Point defects in crystals that contain oxygen: change in volume per atom, distance to the site's neighbours, maximum atomic spin moment and gap between filled and empty levels

This table gives the change in volume per atom, distance to the site's neighbours, maximum atomic spin moment and gap between filled and empty levels of 13 point defects in crystals that contain oxygen as calculated with r2SCAN in the unnamed plane-wave code.

<table>
<tr><th>crystal</th><th>crystal structure</th><th>defect</th><th>change in volume (%)</th><th>mean distance to neighbours (Å)</th><th>max. spin moment of an atom (μB)</th><th>gap between filled and empty levels (eV)</th></tr>
<tr><td>MgO</td><td>rock salt</td><td>V-doped, cell of 54 atoms</td><td>0.4</td><td>2.14</td><td>2.366</td><td>2.08</td></tr>
<tr><td>Ba2LaRuO6</td><td>R-3</td><td>S-doped, cell of 30 atoms</td><td>3.4</td><td>2.35</td><td>1.812</td><td>0.88</td></tr>
<tr><td>Ac2BrClO2</td><td>P4mm</td><td>Se-doped, cell of 24 atoms</td><td>1.4</td><td>3.67</td><td>0.637</td><td>0.58</td></tr>
<tr><td>BaCu3O4</td><td>Cmmm</td><td>16.7% Li</td><td>-1.1</td><td>1.98</td><td>0.576</td><td>0.00</td></tr>
<tr><td>Mg2ZnO3</td><td>P-3m1</td><td>16.7% N</td><td>0.6</td><td>2.09</td><td>0.521</td><td>0.00</td></tr>
<tr><td>MgGeO3</td><td>R-3</td><td>Ag-doped, cell of 40 atoms</td><td>2.2</td><td>2.24</td><td>0.438</td><td>0.00</td></tr>
<tr><td>PbTiO3</td><td>P2_1/m</td><td>Sb-doped, cell of 30 atoms</td><td>-1.0</td><td>2.28</td><td>0.362</td><td>0.13</td></tr>
<tr><td>Mg2Zn3O5</td><td>Imm2</td><td>Ag-doped, cell of 30 atoms</td><td>1.7</td><td>2.20</td><td>0.312</td><td>0.30</td></tr>
<tr><td>Sr3As2O8</td><td>R-3m</td><td>Sn-doped, cell of 26 atoms</td><td>3.0</td><td>1.93</td><td>0.305</td><td>0.00</td></tr>
<tr><td>WO3</td><td>P6/mmm</td><td>11.1% Hf</td><td>2.9</td><td>2.04</td><td>0.265</td><td>0.00</td></tr>
<tr><td>Na2MoO4</td><td>spinel</td><td>Nb-doped, cell of 56 atoms</td><td>0.6</td><td>1.86</td><td>0.203</td><td>0.00</td></tr>
<tr><td>YVO4</td><td>I4_1/a</td><td>Hf-doped, cell of 24 atoms</td><td>2.7</td><td>1.97</td><td>0.195</td><td>0.00</td></tr>
<tr><td>Mg2GeO4</td><td>spinel</td><td>B-doped, cell of 56 atoms</td><td>-1.8</td><td>1.53</td><td>0.177</td><td>0.00</td></tr>
</table>

In the change in volume per atom column, the top value is found for S-doped Ba2LaRuO6 and the bottom value for B-doped Mg2GeO4, 3.4 % and -1.8 % respectively. In these data the change in volume per atom does not follow the distance to the site's neighbours in any evident way. Close agreement in distance to the site's neighbours between Ag-doped MgGeO3 and Sb-doped PbTiO3, at 2.24 Å and 2.28 Å, is not matched in change in volume per atom, which comes to 2.2 % and -1.0 % respectively.